The table lists the density and mean nearest-neighbour distance of 15 crystals that contain strontium, calculated with MACE-MPA-0 in MACE 0.3.16. The column for mean atomic mass is derived from the formula alone.

| crystal | structure | density (g/cm³) | mean nearest-neighbour distance (Å) | mean atomic mass (u) |
|---|---|---|---|---|
| NaSrLaTi4PbO12 | P-42m | 5.8 | 2.097 | 42.01 |
| SrI2 | Pnma | 4.2 | 3.342 | 113.81 |
| SrHfNi4Si4 | C2/m | 6.8 | 2.418 | 61.32 |
| Sr2LiReO6 | I4/m | 6.1 | 2.062 | 46.44 |
| Sr3V2O7 | I4/mmm | 5.0 | 2.123 | 39.73 |
| SrCd | R-3m | 4.2 | 3.439 | 100.02 |
| SrCdO2 | P4/mmm | 6.2 | 2.493 | 58.01 |
| Ba2SrHf3O9 | P4/mmm | 7.9 | 2.256 | 69.45 |
| Sr2NiMoO6 | I4/m | 5.6 | 2.093 | 42.59 |
| Sr2Zr2Se5O | Amm2 | 4.7 | 2.622 | 76.85 |
| Sr2ZrNbO6 | P4/mmm | 5.3 | 2.225 | 45.54 |
| SrTi3O6 | P4/mmm | 4.6 | 2.102 | 32.72 |
| Sr2SnS4 | Ama2 | 3.6 | 2.567 | 60.31 |
| NaSr3BiO6 | R-3c | 5.6 | 2.276 | 53.71 |
| SrLi2TaNbO7 | I4mm | 5.4 | 2.052 | 40.61 |

The largest mean nearest-neighbour distance in the table belongs to SrCd (3.439 Å), the smallest to SrLi2TaNbO7 (2.052 Å). Where the mean atomic mass is higher, the mean nearest-neighbour distance is usually larger too. Against this tendency, Sr2LiReO6 combines a higher mean atomic mass than Sr3V2O7 (46.44 u against 39.73 u) with a mean nearest-neighbour distance that is smaller (2.062 Å against 2.123 Å).